**Calculated maximum atomic spin moment, density and volume per atom for crystals that contain molybdenum**

The table below lists the maximum atomic spin moment, density and volume per atom of 7 crystals that contain molybdenum, all calculated with HSE06 in the unnamed code.

```
crystal  structure  max. spin moment of an atom (μB)  density (g/cm³)  volume per atom (Å³)
CoMo     CsCl type                               2.0             9.53                 13.50
MoO2      fluorite                               1.5             7.24                  9.78
MoSnO4      I4_1md                               1.3             6.60                 11.68
MoO2      P4_2/mnm                               1.4             6.28                 11.28
La2MoO2     I4/mmm                               4.3             5.72                 23.55
MoP2          Pa-3                               2.1             4.86                 17.97
NiMoO4        Cmcm                               1.8             4.71                 12.84
```

Broadly, the crystals with a larger maximum atomic spin moment are the ones with a larger volume per atom, though there are exceptions. It doesn't hold for MoO2 (fluorite) and MoSnO4. With 1.5 μB against 1.3 μB, MoO2 (fluorite) has the larger maximum atomic spin moment of the two, yet its volume per atom (9.78 Å³) is smaller than that of MoSnO4 (11.68 Å³). The maximum atomic spin moment ranges from 1.3 μB for MoSnO4 up to 4.3 μB for La2MoO2.